**Computed layer spacing, band gap and mean nearest-neighbour distance of sheets that contain gallium**

All values in this table were calculated with LDA, using CP2K 2026.2. It covers the layer spacing, band gap and mean nearest-neighbour distance of 8 sheets that contain gallium.

```
crystal	form	layer spacing (Å)	band gap (eV)	mean nearest-neighbour distance (Å)
ScGaS3	turned 180°, S over a deeper S	8.822	0.00	2.32
GaTlSeS	3 layers	7.917	0.00	2.50
GaSbTe3	2 layers	9.747	0.00	2.88
GaTlGe2Te2	2 layers	11.795	0.00	2.57
GaCuI4	2 layers	6.600	0.00	2.77
GaSb	turned 180°, Sb over Sb	9.364	0.00	2.73
CrGaS2Br2	2 layers	7.844	0.26	2.41
GaS	4 layers	7.620	1.63	2.31
```

In most cases, the crystals with the larger mean nearest-neighbour distance showed the smaller band gap. The trend did not hold for CrGaS2Br2 compared with ScGaS3. Although CrGaS2Br2 had the larger mean nearest-neighbour distance (2.41 Å versus 2.32 Å), its band gap (0.26 eV) was larger than that of ScGaS3 (0.00 eV). ScGaS3 (2.32 Å) and GaS (2.31 Å) were nearly equal in mean nearest-neighbour distance. The band gap, however, was 0.00 eV for ScGaS3 and 1.63 eV for GaS.